Gap between filled and empty levels and maximum atomic spin moment in point defects in crystals that contain silicon

For 6 point defects in crystals that contain silicon, we calculated the gap between filled and empty levels and maximum atomic spin moment with r2SCANh, using VASP. The results are collected in the table that follows. The atomic positions and cell shapes come from an earlier relaxation with r2SCAN, a different method from the one used for the values themselves.

```
crystal    crystal structure                                      defect  gap between filled and empty levels (eV)  max. spin moment of an atom (μB)
MgZnSiO4                  Cm                  Ga-doped, cell of 28 atoms                                     1.224                               0.7
In2Si2O7                C2/m                  Pb-doped, cell of 33 atoms                                     1.040                               0.3
Si5SnN8                   Pm                   B-doped, cell of 28 atoms                                     1.026                               0.5
Si3Ge3N8                  P3  Ge vacancy (site 1 of 2), cell of 27 atoms                                     1.017                               0.7
BaTiSi3O9              P-6c2           Ti interstitial, cell of 29 atoms                                     0.633                               2.3
Si2GeN4                  R3m                   C-doped, cell of 28 atoms                                     0.000                               0.4
```

In this table, the gap between filled and empty levels and the maximum atomic spin moment show no clear relation to each other.